Calculated ionisation energy, minimum direct gap and electron affinity of films with (110) faces

The values in this table come from PW91 calculations in GPAW and cover the ionisation energy, minimum direct gap and electron affinity of 6 films with (110) faces. Before these calculations, we relax all crystal structures with PBEsol.

| crystal | crystal structure | film | ionisation energy (eV) | minimum direct gap (eV) | electron affinity (eV) |
|---|---|---|---|---|---|
| Pb2SeS(110) | P4/mmm | 6.0 Å | 4.354 | 1.300 | 3.055 |
| InAlSb2(110) | I-42d | 9.0 Å | 4.775 | 1.215 | 3.972 |
| CdS(110) | zinc blende | 6.2 Å | 5.897 | 1.758 | 4.139 |
| BN(110) | zinc blende | 6.4 Å | 6.588 | 2.615 | 4.327 |
| Ga2InN3(110) | Cmc2_1 | 9.9 Å | 5.557 | 1.121 | 4.451 |
| HfTiO4(110) | I4_1md | 7.1 Å | 7.691 | 2.509 | 5.233 |

In general, the minimum direct gap rises with the ionisation energy, although not in every case. Counter to this tendency, the minimum direct gap of Ga2InN3(110) (1.121 eV) is smaller than that of Pb2SeS(110) (1.300 eV), even though the ionisation energy of Ga2InN3(110) is higher (5.557 eV vs 4.354 eV). Ga2InN3(110) marks the lower end of the minimum direct gap values with 1.121 eV, and BN(110) the upper end with 2.615 eV.